**Defect formation energy and maximum gap near the Fermi level computed for tin vacancies**

The following table gives calculated defect formation energy and maximum gap near the Fermi level for 14 tin vacancies. The calculations used PBEsol and were carried out with GPAW.

| crystal | crystal structure | defect | defect formation energy (eV) | max. gap near the Fermi level (eV) |
|---|---|---|---|---|
| Ge3SnTe4 | Cm | Sn vacancy, cell of 31 atoms | 0.764 | 0.22 |
| Ge3Sn3Te5S | P1 | Sn vacancy (next to 6 Te), cell of 23 atoms | 0.729 | 0.39 |
| SnC | P6_3mc | Sn vacancy (site 1 of 2), cell of 31 atoms | 7.729 | 0.40 |
| Ca3SnO | Pm-3m | Sn vacancy, cell of 34 atoms | 4.177 | 0.44 |
| SnSeS | – | Sn vacancy, sheet, cell of 35 atoms | 4.666 | 0.53 |
| RbSn2AsBr2 | P-6m2 | Sn vacancy, cell of 23 atoms | 0.178 | 0.54 |
| GeSnO4 | Cmmm | Sn vacancy, cell of 23 atoms | 11.258 | 0.88 |
| SnS2 | – | Sn vacancy, sheet, cell of 35 atoms | 4.066 | 0.90 |
| BaSn2PbO6 | Amm2 | Sn vacancy, cell of 29 atoms | 7.072 | 1.17 |
| SiGeSn2O8 | I-4 | Sn vacancy (8-fold site), cell of 23 atoms | 11.298 | 1.45 |
| TiSnO4 | Pmn2_1 | Sn vacancy, cell of 23 atoms | 11.656 | 1.91 |
| SnSiO4 | P2 | Sn vacancy (site 1 of 2), cell of 35 atoms | 8.388 | 2.11 |
| SrSnO3 | Imma | Sn vacancy, cell of 29 atoms | 11.319 | 2.40 |
| TiSn3O8 | Cmmm | Sn vacancy (site 2 of 2), cell of 23 atoms | 11.320 | 2.43 |

The Sn vacancy in TiSnO4 shows the highest defect formation energy in the set, 11.656 eV, while the Sn vacancy in RbSn2AsBr2 shows the lowest, 0.178 eV. In general, a higher defect formation energy is accompanied by a larger maximum gap near the Fermi level, with some exceptions. One case that departs from this is the Sn vacancy in SnC, whose defect formation energy of 7.729 eV exceeds the 4.066 eV of the Sn vacancy in SnS2, while its maximum gap near the Fermi level of 0.40 eV is smaller than the 0.90 eV of the Sn vacancy in SnS2. A further exception concerns the Sn vacancy in Ge3SnTe4 and the Sn vacancy in RbSn2AsBr2. The Sn vacancy in Ge3SnTe4 has the higher defect formation energy (0.764 eV against 0.178 eV), yet its maximum gap near the Fermi level is smaller (0.22 eV against 0.54 eV). All defects in this set are neutral. Their energies refer to exchange of atoms with the pure elements.